**Calculated minimum direct gaps for crystals of space group R-3m**

For 13 crystals of space group R-3m I calculated the minimum direct gaps with PBE0@PBE, using GPAW, and collected the results in the table below. Before these calculations, the structures had been relaxed with a different method, PBEsol. Keep in mind that the mean atomic mass comes from the formula, not from the calculations.

<table>
<tr><th>crystal</th><th>mean atomic mass (u)</th><th>minimum direct gap (eV)</th></tr>
<tr><td>KClF2</td><td>28</td><td>6.3</td></tr>
<tr><td>ZnPtF6</td><td>47</td><td>5.7</td></tr>
<tr><td>CdPtF6</td><td>53</td><td>5.5</td></tr>
<tr><td>LiAgCl2</td><td>46</td><td>5.4</td></tr>
<tr><td>BaHgF4</td><td>69</td><td>5.3</td></tr>
<tr><td>RbNaI2O8</td><td>41</td><td>5.2</td></tr>
<tr><td>NaTlF2</td><td>66</td><td>4.4</td></tr>
<tr><td>K4SeS</td><td>45</td><td>3.9</td></tr>
<tr><td>NaInS2</td><td>50</td><td>3.7</td></tr>
<tr><td>Ba2NCl</td><td>81</td><td>2.7</td></tr>
<tr><td>CaPbTe2</td><td>126</td><td>2.6</td></tr>
<tr><td>Ba2PCl</td><td>85</td><td>2.5</td></tr>
<tr><td>CdPbSe2</td><td>119</td><td>1.7</td></tr>
</table>

Of all the entries, CdPbSe2 has the smallest minimum direct gap (1.7 eV), while KClF2 has the largest (6.3 eV). There is a general tendency for the mean atomic mass to be lower when the minimum direct gap is larger, but it is a tendency, not a strict rule. For CdPtF6 and K4SeS, the minimum direct gap is 5.5 eV and 3.9 eV, and the mean atomic mass is 53 u and 45 u. Here the crystal with the larger minimum direct gap has the higher mean atomic mass, against the tendency. Likewise, ZnPtF6 does not follow the pattern when compared with RbNaI2O8. Its minimum direct gap is larger, at 5.7 eV against 5.2 eV, while its mean atomic mass, at 47 u, is higher than that of RbNaI2O8, which is 41 u.